On the electronic permittivity and band gap of crystals of two elements

The table below lists the electronic permittivity and band gap of 9 crystals of two elements, which I calculated with PBEsol in VASP. These values rest on structures that had already been relaxed, using PBE rather than the present method. I have included the mean atomic mass, but it was not calculated in the same sense as the other columns. It comes from the formula alone.

| crystal | structure | electronic relative permittivity | mean atomic mass (u) | band gap (eV) |
|---|---|---|---|---|
| CdF2 | rutile | 2.6 | 50 | 2.739 |
| PbCl2 | rutile | 4.1 | 93 | 2.986 |
| TlCl | rock salt | 4.2 | 120 | 2.414 |
| AlN | wurtzite | 4.6 | 20 | 3.954 |
| Si3N4 | Fd-3m | 5.4 | 20 | 3.212 |
| MgTe | wurtzite | 5.6 | 76 | 2.252 |
| ZnS | P6_3mc | 6.1 | 49 | 1.899 |
| PbI2 | rutile | 6.4 | 154 | 1.983 |
| SiC | zinc blende | 7.1 | 20 | 1.251 |

At one end of the range in electronic permittivity stands SiC with 7.1, at the other CdF2 with 2.6. If I compare two crystals from the table, the one with the larger band gap more often than not has the lower electronic permittivity. Not every pair fits. For AlN and CdF2 the band gap is 3.954 eV and 2.739 eV, the electronic permittivity 4.6 and 2.6, so AlN has the higher electronic permittivity in spite of its larger band gap. Si3N4 and TlCl break the tendency too. I get a larger band gap for Si3N4 (3.212 eV, compared with 2.414 eV for TlCl), but the electronic permittivity of Si3N4 is higher, at 5.4 compared with 4.2.

Band gaps calculated with PBEsol are usually smaller than measured ones.